This table holds calculated distance to the site's neighbours and change in volume per atom for 14 point defects in crystals that contain molybdenum. The method was PET-OMAD-S, run in UPET.

| crystal | crystal structure | defect | mean distance to neighbours (Å) | change in volume (%) |
|---|---|---|---|---|
| CsMo3Se3 | P6_3/m | Te-doped, cell of 28 atoms | 2.832 | 1.61 |
| MoAs2 | C2/m | 16.7% Ta | 2.803 | 1.24 |
| PtMo3 | Pm-3n | Ag-doped, cell of 32 atoms | 2.787 | 0.20 |
| TiAl6Mo | P4/mmm | W-doped, −1.2% biaxial strain in the (001) plane, cell of 32 atoms | 2.763 | -0.55 |
| MoP | WC type | Cd-doped, cell of 36 atoms | 2.560 | 1.90 |
| Ti3Ga4Mo3 | Amm2 | 12.5% Si | 2.558 | -0.75 |
| Pt2MoSi3 | Pmc2_1 | 25% Pd | 2.447 | -0.39 |
| Ta3MoS6 | R3 | 16.7% W | 2.430 | -0.77 |
| WMoN2 | P-6m2 | 25% O, +1% biaxial strain in the (0001) plane | 2.425 | 20.02 |
| TiMo3N4 | P-6m2 | 6.25% S | 2.291 | 3.14 |
| MoN | P6_3/mmc | 25% O | 2.272 | 1.50 |
| Ti4V3MoN4 | Pmm2 | 12.5% S | 2.199 | 4.40 |
| NbMoN2 | P-6m2 | 25% C | 2.196 | 0.91 |
| WMoSi4C6 | P3m1 | Al-doped, cell of 48 atoms | 1.982 | 0.79 |

Sorting by change in volume per atom does not sort by distance to the site's neighbours. In this set they seem unrelated. 5 crystals in the table contain nitrogen. Their mean distance to the site's neighbours is 2.277 Å. The rest average 2.574 Å. Of all the crystals here, Te-doped CsMo3Se3 has the largest distance to the site's neighbours: 2.832 Å. At the other end sits Al-doped WMoSi4C6, with 1.982 Å.